Mean nearest-neighbour distance and surface energy of films that contain tin

For 14 films that contain tin, the mean nearest-neighbour distance and surface energy were computed at the MACE-MPA-0 level with MACE. The results are collected in the table.

```
crystal            crystal structure    film  mean nearest-neighbour distance (Å)  surface energy (J/m²)
SnPb(11-20)                     R-3m   5.1 Å                                3.230                   0.29
SrCaSn(010)                     Pnma   5.1 Å                                3.224                   0.50
AlAuSn2(11-20)                 P-3m1   6.8 Å                                2.774                   0.51
CuSn4(110)                      Ccce   8.3 Å                                2.704                   0.36
GeSn(100)                       C2/m   5.4 Å                                2.686                   0.37
ScTaPd2Sn2(11-20)                R3m   6.7 Å                                2.653                   1.20
PbSnS2(110)                   Pmc2_1   5.9 Å                                2.640                   0.12
Cu3Sn(0001)                 P6_3/mmc  10.8 Å                                2.638                   0.85
Mn3Sn(0001)                 P6_3/mmc   8.6 Å                                2.623                   1.22
MnNi2Sn(110)                 Heusler   6.4 Å                                2.549                   1.26
NiCu2Sn(100)                  Pmn2_1   4.3 Å                                2.540                   0.89
Sn3N4(0001)                   P6_3/m   8.6 Å                                2.032                   1.29
Sr2TiSnO6(100)                  I4/m   5.6 Å                                2.023                   0.88
SnSiO4(010)                     Cmmm   6.4 Å                                1.873                   0.94
```

The mean nearest-neighbour distance ranges from 1.873 Å for SnSiO4(010) to 3.230 Å for SnPb(11-20). Crystals with a larger mean nearest-neighbour distance tend to have a lower surface energy. An exception is formed by SrCaSn(010) and PbSnS2(110): the mean nearest-neighbour distance of SrCaSn(010) (3.224 Å) is larger than that of PbSnS2(110) (2.640 Å), yet its surface energy (0.50 J/m²) is higher than that of PbSnS2(110) (0.12 J/m²). The tendency is likewise not followed by Mn3Sn(0001) and Sr2TiSnO6(100). The larger mean nearest-neighbour distance is found for Mn3Sn(0001) (2.623 Å, compared with 2.023 Å for Sr2TiSnO6(100)), while the surface energy of Mn3Sn(0001), 1.22 J/m², is higher than that of Sr2TiSnO6(100), 0.88 J/m². Although PbSnS2(110) and Mn3Sn(0001) have almost equal mean nearest-neighbour distances, 2.640 Å and 2.623 Å, their surface energies are clearly different, at 0.12 J/m² and 1.22 J/m².